The table below lists the density, volume per atom and longitudinal speed of sound of 6 crystals that contain sulfur, all calculated with rev-vdW-DF2 in Quantum ESPRESSO.

```
crystal  structure  density (g/cm³)  volume per atom (Å³)  longitudinal speed of sound (km/s)
PbS      NiAs type            7.466                  26.6                                 3.5
PbS      rock salt            7.546                  26.3                                 3.6
SnS           Pnma            5.081                  24.6                                 3.5
Ge2TeS         R3m            5.327                  23.8                                 3.7
WS2           Pa-3            8.027                  17.1                                 5.4
GeS      rock salt            4.397                  19.8                                 5.5
```

In general, a larger volume per atom goes along with a lower longitudinal speed of sound in this set. The tendency does not hold for every pair. PbS (rock salt) has the larger volume per atom (26.3 Å³ against 24.6 Å³ for SnS), yet its longitudinal speed of sound of 3.6 km/s is higher than that of SnS, at 3.5 km/s.